Table of distance to the site's neighbours and substitution energy for point defects in crystals that contain arsenic

I ran MACE-MPA-0 calculations in MACE for 10 point defects in crystals that contain arsenic. The table gives their distance to the site's neighbours and substitution energy.

```
crystal      crystal structure                            defect  mean distance to neighbours (Å)  substitution energy (eV)
BaMn2As2                I4/mmm        La-doped, cell of 25 atoms                            3.638                      −0.4
Al2InAs3                  C222        Ge-doped, cell of 24 atoms                            2.527                       1.2
Ga5As4P                    I-4        Be-doped, cell of 30 atoms                            2.284                       0.3
Al5As4P                    R3m         S-doped, cell of 40 atoms                            2.500                      −0.3
BAs                          –  O-doped, sheet, cell of 32 atoms                            1.629                      −2.1
Al3In2AsP4                 R3m        Ge-doped, cell of 40 atoms                            2.426                       0.9
AlGa7As8                    Pm         N-doped, cell of 32 atoms                            2.078                       1.0
AlAs               zinc blende        Be-doped, cell of 54 atoms                            2.328                       0.9
Al4Ga4As3P5                 Cm        Si-doped, cell of 32 atoms                            2.399                       1.5
NbAsP                     C2/m        Cl-doped, cell of 36 atoms                            2.473                       0.7
```

I see no clear relation between distance to the site's neighbours and substitution energy in this table. Averaged over the 6 crystals that contain aluminium, the substitution energy is 0.9 eV. For the rest it is −0.4 eV. The defects are neutral. Their energies are for atoms exchanged with the pure elements.